Table of density, mean nearest-neighbour distance and maximum atomic spin moment for crystals that contain copper

For 11 crystals that contain copper I have put together the density, mean nearest-neighbour distance and maximum atomic spin moment below. None of these numbers are measured. They come from PBEsol calculations run in VASP. I should add that the mean atomic mass was not calculated in the runs. You get it from the formula alone.

\begin{tabular}{lrrrr}
\hline
crystal & density (g/cm³) & mean atomic mass (u) & mean nearest-neighbour distance (Å) & max. spin moment of an atom (μB) \\
\hline
MnCdCu2Cl6 (R3) & 3.83 & 50.7 & 2.2918 & 4.39 \\
FeCuP2O7 (C2) & 4.10 & 26.7 & 1.6212 & 3.91 \\
Ti3CrCu2S8 (R-3m) & 4.05 & 41.4 & 2.2682 & 2.59 \\
CoCu3Pt2 (P3m1) & 13.91 & 106.6 & 2.5344 & 1.75 \\
CoNi2Cu (P-6m2) & 9.37 & 60.0 & 2.4375 & 1.69 \\
CoCu2PbSe4 (I-42m) & 6.57 & 88.6 & 2.3699 & 1.47 \\
CoCu3 (I4/mmm) & 9.31 & 62.4 & 2.4943 & 1.33 \\
LiCo2CuO8 (Immm) & 4.81 & 26.4 & 1.8167 & 0.87 \\
ScAl3Cu2O8 (R-3m) & 4.53 & 27.2 & 1.9342 & 0.61 \\
CuWPb2O6 (I4/m) & 9.96 & 75.8 & 2.0767 & 0.47 \\
K4CuAs2 (R-3m) & 2.53 & 52.8 & 2.8918 & 0.16 \\
\hline
\end{tabular}

As a rough guide, the crystals whose mean nearest-neighbour distance is larger are mostly also the ones whose mean atomic mass is higher. The tendency does not hold for K4CuAs2 and CoCu2PbSe4. Although K4CuAs2 has a larger mean nearest-neighbour distance (2.8918 Å against 2.3699 Å), its mean atomic mass (52.8 u) is lower than that of CoCu2PbSe4 (88.6 u). Of the crystals in the table, K4CuAs2 has the largest mean nearest-neighbour distance (2.8918 Å) and FeCuP2O7 the smallest mean nearest-neighbour distance (1.6212 Å).